I ran r2SCAN calculations in the unnamed plane-wave code for 16 crystals that contain nitrogen, and the table collects the resulting mean nearest-neighbour distance and density. Unlike the other values, the mean atomic mass comes straight from the chemical formula.

```
crystal            mean nearest-neighbour distance (Å)  density (g/cm³)  mean atomic mass (u)
Ti3TaAl2N2 (P3m1)                                 2.27              6.4                 50.82
HfTiN2 (R-3m)                                     2.19             10.0                 63.59
Ta3MoN2 (P3m1)                                    2.16             14.1                111.14
In2AsN (R3m)                                      2.30              6.2                 79.64
TiMoN (I4_1md)                                    2.06              7.3                 52.61
TaNb5N6 (P-62m)                                   2.22              9.3                 60.79
AlGaIn2N4 (Pm)                                    1.97              6.1                 47.80
LaN (wurtzite)                                    2.44              5.8                 76.46
LaSc2N3 (P-3m1)                                   2.35              5.5                 45.14
InB2N3 (Cmc2_1)                                   1.67              5.9                 29.74
YN (rock salt)                                    2.45              5.8                 51.46
Y2Sc3GaN6 (R3)                                    2.09              4.5                 38.87
InBiC3N6 (R3c)                                    1.42              4.2                 40.35
Y2CN2O2 (P-3m1)                                   1.80              4.3                 35.69
CrMoN2 (P-3m1)                                    2.06              8.1                 43.99
GaAl3N4 (Pm)                                      1.89              4.0                 25.84
```

The mean nearest-neighbour distances range from 1.42 Å for InBiC3N6 up to 2.45 Å for YN. I see a general tendency for the mean atomic mass to be higher when the mean nearest-neighbour distance is larger. It is a tendency, not a law.

The tendency does not hold for YN compared with Ta3MoN2. Although the mean nearest-neighbour distance of YN is larger (2.45 Å against 2.16 Å), its mean atomic mass, 51.46 u, is lower than the 111.14 u of Ta3MoN2. With a mean nearest-neighbour distance of 2.19 Å for HfTiN2 and 2.16 Å for Ta3MoN2, the two are nearly alike in that respect. Their mean atomic masses, 63.59 u and 111.14 u, are not.